We report calculated volumes per atom for 10 crystals of space group F-43m. Calculations used SevenNet-0 in SevenNet. The mean atomic mass column is obtained from composition alone, not from the calculations. These calculations do not establish whether all of these crystals can be synthesised. Some are known only as computed structures.

| crystal | mean atomic mass (u) | volume per atom (Å³) |
|---|---|---|
| LiEuHfWO6 | 61.72 | 13.293 |
| NaEuHfWO6 | 63.33 | 13.385 |
| BaSeO4 | 46.72 | 18.947 |
| KEuHfWO6 | 64.94 | 13.619 |
| Li2GaPt | 69.67 | 14.091 |
| BaSrDyNbO6 | 57.64 | 15.355 |
| CoCuAgSn | 87.26 | 15.528 |
| Lu4CdNi | 145.16 | 24.102 |
| SiGe5N8 | 35.95 | 9.941 |
| HgSO4 | 49.44 | 26.887 |

No correlation between mean atomic mass and volume per atom can be identified from these values.